Computed values of minimum direct gaps for crystals of three elements

In the following table I have gathered the minimum direct gaps of 9 crystals of three elements, which were obtained from PBE0+D3(BJ)-ATM calculations carried out in the unnamed code. The crystal structures used here had already been relaxed with PBEsol before these calculations were carried out. While the other values come from the calculations, the mean atomic mass is fixed by the formula of each crystal.

```
crystal	mean atomic mass (u)	minimum direct gap (eV)
Sc5AlN6 (C2/m)	28	2.386
Mg3ZnO4 (P4/mmm)	25	6.057
CuAgCl2 (P3m1)	61	2.806
Al4SbP3 (Cm)	40	2.030
Ga4SbP3 (Cm)	62	1.769
CuAgI2 (P3m1)	106	3.159
CuAgBr2 (P3m1)	83	2.738
Si4SnC5 (Cm)	29	2.907
YSc5N6 (C2/m)	33	2.291
```

At 6.057 eV, the minimum direct gap of Mg3ZnO4 is the largest in the table, whereas Ga4SbP3 has the smallest minimum direct gap, with 1.769 eV. In this table, the mean atomic mass and the minimum direct gap do not seem to be related in any clear way. For the series CuAgCl2 2.806 eV, CuAgBr2 2.738 eV, CuAgI2 3.159 eV, in which a single element moves down its group, the minimum direct gap changes irregularly rather than rising or falling throughout.